**Effective hole mass and band gap calculated for crystals of space group I-4m2**

GPAW calculations at the GLLB-SC level were carried out for 11 crystals of space group I-4m2, and the resulting effective hole mass and band gap are tabulated below. The geometries used here had been relaxed with PBEsol. The column of mean atomic masses is taken from the formulas and does not stem from the calculations.

```json
[
  {"crystal": "SiGe", "mean atomic mass (u)": 50.4, "hole mass (mₑ)": 0.163, "band gap (eV)": 0.8},
  {"crystal": "Cd2HgSeS2", "mean atomic mass (u)": 94.8, "hole mass (mₑ)": 0.233, "band gap (eV)": 1.2},
  {"crystal": "Zn3Te2Se", "mean atomic mass (u)": 88.4, "hole mass (mₑ)": 0.239, "band gap (eV)": 1.9},
  {"crystal": "Zn3Te2S", "mean atomic mass (u)": 80.6, "hole mass (mₑ)": 0.260, "band gap (eV)": 1.9},
  {"crystal": "Al2Ga5InN8", "mean atomic mass (u)": 39.3, "hole mass (mₑ)": 0.557, "band gap (eV)": 3.0},
  {"crystal": "Zn2CdS3", "mean atomic mass (u)": 56.6, "hole mass (mₑ)": 0.411, "band gap (eV)": 3.1},
  {"crystal": "MgZn2O3", "mean atomic mass (u)": 33.8, "hole mass (mₑ)": 0.886, "band gap (eV)": 3.5},
  {"crystal": "MgScSe2I", "mean atomic mass (u)": 70.8, "hole mass (mₑ)": 1.431, "band gap (eV)": 3.7},
  {"crystal": "Mg3Te2S", "mean atomic mass (u)": 60.0, "hole mass (mₑ)": 0.576, "band gap (eV)": 4.2},
  {"crystal": "Mg3Te2Se", "mean atomic mass (u)": 67.8, "hole mass (mₑ)": 0.565, "band gap (eV)": 4.2},
  {"crystal": "AlB2N3", "mean atomic mass (u)": 15.1, "hole mass (mₑ)": 0.883, "band gap (eV)": 5.5}
]
```

The effective hole mass ranges from 0.163 mₑ for SiGe to 1.431 mₑ for MgScSe2I. The effective hole mass is mostly larger where the band gap is larger. Against this trend, the effective hole mass of Mg3Te2Se (0.565 mₑ) is smaller than that of MgZn2O3 (0.886 mₑ), even though the band gap of Mg3Te2Se (4.2 eV) is larger than that of MgZn2O3 (3.5 eV). When the 4 crystals that contain magnesium are taken separately, their mean effective hole mass is 0.865 mₑ, against 0.392 mₑ for all others.